## Density and mean nearest-neighbour distance computed for crystals of three elements

This table contains calculated values of density and mean nearest-neighbour distance for 12 crystals of three elements. The calculations used rMS-RPBEl and were carried out in VASP 6.6.1. Unlike the other quantities, the mean atomic mass requires no calculation of the crystal. It is fixed by the formula.

| crystal | density (g/cm³) | mean atomic mass (u) | mean nearest-neighbour distance (Å) |
|---|---|---|---|
| Ba3ZnO (Pm-3m) | 4.90 | 98.67 | 2.984 |
| CaPb3F8 (Pm-3m) | 6.54 | 67.81 | 2.503 |
| Ga2BP3 (Imm2) | 3.89 | 40.53 | 2.120 |
| TiAlAg2 (P4/mmm) | 7.22 | 72.65 | 2.764 |
| CaCuO2 (P4/mmm) | 4.61 | 33.91 | 2.090 |
| TiAlPt2 (P4/mmm) | 13.10 | 116.25 | 2.676 |
| FeRuSi4 (P4/mmm) | 5.58 | 44.88 | 2.360 |
| Ti3Co4Cu (R-3m) | 7.48 | 55.36 | 2.457 |
| HfInCu2 (Heusler) | 10.91 | 105.10 | 2.750 |
| MgSb2O6 (C2/m) | 5.19 | 40.42 | 1.965 |
| CaCuAs (P4/nmm) | 4.97 | 59.52 | 2.715 |
| Si4GeC3 (P-43m) | 3.58 | 27.63 | 2.004 |

The data show a tendency for a higher mean atomic mass to go with a larger mean nearest-neighbour distance. Compare TiAlPt2 (mean atomic mass 116.25 u, mean nearest-neighbour distance 2.676 Å) with TiAlAg2 (mean atomic mass 72.65 u, mean nearest-neighbour distance 2.764 Å). Here the crystal with the higher mean atomic mass has the smaller mean nearest-neighbour distance.